Computed bulk modulus and elastic constant C13 of crystals that contain oxygen

The table lists bulk modulus and elastic constant C13 for 13 crystals that contain oxygen, calculated at the PBEsol level with VASP.

| crystal | structure | bulk modulus (GPa) | C13 (GPa) |
|---|---|---|---|
| ScAsO4 | I-4 | 10 | 6.7 |
| AlAsO4 | I-4 | 22 | 16.7 |
| KHgAs3O6 | R3 | 29 | 18.0 |
| SrMnWO6 | P312 | 110 | 66.5 |
| Sr2HfPbO6 | P4/mmm | 150 | 73.9 |
| NaLiLu2O4 | I-4m2 | 120 | 75.1 |
| MgCdSn2O6 | R3 | 145 | 84.5 |
| Ga2CuAgO4 | P-6m2 | 161 | 94.2 |
| ScInCdO4 | R3m | 146 | 96.5 |
| Ba2HfTiO6 | P4/mmm | 175 | 96.7 |
| HfGeN2O | I4mm | 150 | 98.0 |
| LaNbSiGeO8 | I-4m2 | 171 | 112.2 |
| ZrZnO3 | R3c | 174 | 119.2 |

- Among these crystals, Ba2HfTiO6 shows the highest bulk modulus and ScAsO4 the lowest, with 175 GPa and 10 GPa.
- Where the bulk modulus is higher, the elastic constant C13 is usually higher too.
- Compared with MgCdSn2O6, Sr2HfPbO6 has a higher bulk modulus, 150 GPa against 145 GPa, but a lower elastic constant C13, 73.9 GPa against 84.5 GPa.
- The 3 crystals that contain arsenic have a mean bulk modulus of 20 GPa, against 150 GPa for the rest.